Density of states near the Fermi level and work function for a set of films with (001) faces

The table below lists the density of states near the Fermi level and work function of 13 films with (001) faces, as calculated with LDA in CP2K 2026.2. Before the values were computed, the structures were relaxed with PBE.

```
crystal	crystal structure	film	DOS within 0.2 eV of the Fermi level (states/eV per atom)	work function (eV)
TiC(001)	rock salt	8.7 Å	0.158	4.9
NiSi(001)	Pnma	11.2 Å	0.393	4.5
Ga2Ni3Sn2(001)	C2/m	14.7 Å	0.407	4.5
MoP4(001)	C2/c	11.0 Å	0.317	5.3
Ni2CuSn(001)	Cmcm	6.5 Å	0.621	4.9
YB12(001)	Fm-3m	11.2 Å	0.173	5.5
CuAgSn(001)	I4/mmm	19.2 Å	0.330	4.7
Al12Mo(001)	Im-3	3.8 Å	0.713	4.3
TiSiGe(001)	C2/c	10.9 Å	0.690	4.1
Mg2Zn(001)	C2/c	7.5 Å	0.421	4.0
TiSi2(001)	Fddd	6.4 Å	0.921	4.1
GaHg(001)	P2_13	5.7 Å	0.375	4.6
Cu(001)	fcc	10.9 Å	0.301	4.9
```

The density of states near the Fermi level and the work function are seen to move in opposite directions in most cases, so that crystals with a higher density of states near the Fermi level tend to show a smaller work function. Exceptions do occur. For Ni2CuSn(001), a density of states near the Fermi level of 0.621 states/eV per atom is found together with a work function of 4.9 eV, and for NiSi(001), a density of states near the Fermi level of 0.393 states/eV per atom together with a work function of 4.5 eV. Thus Ni2CuSn(001) has the higher density of states near the Fermi level, but its work function is larger. Averaged over the 3 crystals that contain silicon, the density of states near the Fermi level comes to 0.668 states/eV per atom, against 0.382 states/eV per atom for the crystals that do not.